### Surface energy and mean nearest-neighbour distance of films with (001) faces

The following table contains calculated values of surface energy and mean nearest-neighbour distance for 7 films with (001) faces. The calculations were carried out in UPET 0.3.1 with PET-OMat-S.

```
crystal        crystal structure    film  surface energy (J/m²)  mean nearest-neighbour distance (Å)
In(001)                      fcc   7.2 Å                    0.3                                 3.33
Ti2Ag(001)                I4/mmm  12.1 Å                    2.5                                 2.84
Sc2AlAs3(001)               Immm  17.2 Å                    1.0                                 2.65
Ta2NbSi6(001)               C222  13.2 Å                    2.0                                 2.57
Fe2Co(001)                  Fmmm  17.8 Å                    2.5                                 2.44
InN(001)               rock salt   9.4 Å                    0.7                                 2.33
Ta3N5(001)                  Cmcm   5.1 Å                    1.8                                 1.94
```

If the surface energy and the mean nearest-neighbour distance of the crystals are compared, no clear pattern is found.